We calculated the density and longitudinal speed of sound of 11 crystals of space group Imm2. The method was MACE-MPA-0. The program was MACE 0.3.16. The results are collected in the table below. The average atomic mass is given for reference. It follows from the formula of each crystal.

| crystal | mean atomic mass (u) | density (g/cm³) | longitudinal speed of sound (km/s) |
|---|---|---|---|
| Ga5AsP4 | 54.74 | 4.249 | 5.6 |
| TiV2W3N6 | 65.44 | 11.459 | 7.0 |
| Ca3MgSe4 | 57.55 | 3.126 | 4.4 |
| Fe2Ni4Ir3 | 102.57 | 13.596 | 5.3 |
| Ti3VSi4Ge4 | 49.78 | 5.590 | 5.7 |
| GaIn2BiSb2 | 125.31 | 5.961 | 3.2 |
| AgAu3Bi4O8 | 103.92 | 9.297 | 2.8 |
| Al2CoRh | 53.95 | 7.085 | 6.9 |
| Zr2Si3O10 | 28.45 | 1.678 | 6.3 |
| Al3P2N | 26.15 | 2.594 | 8.5 |
| Al4InAs2P3 | 46.55 | 3.400 | 6.3 |

There is a tendency in the table. Crystals with a higher mean atomic mass generally show a lower longitudinal speed of sound. It holds for most crystals, but not necessarily for all. Here is one exception. The mean atomic mass of TiV2W3N6 is 65.44 u, and that of Ti3VSi4Ge4 is 49.78 u. So TiV2W3N6 has the higher mean atomic mass. But the longitudinal speed of sound of TiV2W3N6 is higher: 7.0 km/s, compared with 5.7 km/s for Ti3VSi4Ge4.

Let us compare averages. The 3 crystals that contain aluminium have a mean longitudinal speed of sound of 7.2 km/s. The rest have a mean longitudinal speed of sound of 5.0 km/s. The longitudinal speed of sound is highest for Al3P2N. Its value is 8.5 km/s. The longitudinal speed of sound is lowest for AgAu3Bi4O8. Its value is 2.8 km/s. Compare Fe2Ni4Ir3 and AgAu3Bi4O8. Their mean atomic mass is almost the same, 102.57 u and 103.92 u. Their longitudinal speed of sound is clearly different, 5.3 km/s and 2.8 km/s.